Crystals of space group F-43m that contain iodine: minimum direct gap, lattice parameter a and density from calculation

For 6 crystals of space group F-43m that contain iodine, the minimum direct gap, lattice parameter a and density were calculated with PBEsol in VASP 6.6.1, and the table gathers the results.

```
crystal   minimum direct gap (eV)    a (Å)  density (g/cm³)
Li6PIO5                       5.3   8.3911             3.14
RbKPtI6                       0.2  11.1022             5.25
CsRbPtI6                      0.3  11.2142             5.53
CsRbHfI6                      2.0  11.4734             5.09
CsRbZrI6                      1.6  11.4894             4.69
CsRbTeI6                      1.5  11.5638             4.76
```

At the top stands CsRbTeI6, whose lattice parameter a of 11.5638 Å is the largest in the table. At the other end lies Li6PIO5, at 8.3911 Å. No clear link between minimum direct gap and lattice parameter a emerges from these rows.